Crystals that contain hafnium: band gap and formation energy

Let's look at 10 crystals that contain hafnium. We use the unnamed code with revPBE to calculate their band gap and formation energy, and the table sums them up.

| crystal | band gap (eV) | formation energy (eV/atom) |
|---|---|---|
| HfNb2Si6 (C222) | 0.00 | -0.52 |
| KLaHf2S6 (P4/mmm) | 0.61 | -1.53 |
| Zr3HfS8 (P-4m2) | 0.92 | -1.25 |
| HfGe5N8 (Pm) | 1.45 | -0.06 |
| KLaHf2O6 (P4/mmm) | 3.34 | -3.06 |
| BaZrHfPbO6 (Pmmm) | 3.34 | -2.72 |
| BaHf2PbO6 (P4/mmm) | 3.38 | -2.74 |
| Sr2ZrHfO6 (I4/m) | 3.83 | -3.14 |
| SrHfO3 (I4/mcm) | 4.10 | -3.16 |
| Zr3HfO8 (P-4m2) | 4.14 | -3.21 |

Zr3HfO8 has the largest band gap in the table, 4.14 eV, and HfNb2Si6 has the smallest, 0.00 eV. If we compare any two crystals, the one with the higher formation energy most often has the smaller band gap.

HfGe5N8 breaks this: its formation energy is -0.06 eV/atom against -1.53 eV/atom for KLaHf2S6, so it has the higher formation energy, yet its band gap of 1.45 eV is larger than the 0.61 eV of KLaHf2S6. If we split the table, the 6 crystals that contain oxygen average 3.69 eV in band gap, while the rest average 0.74 eV.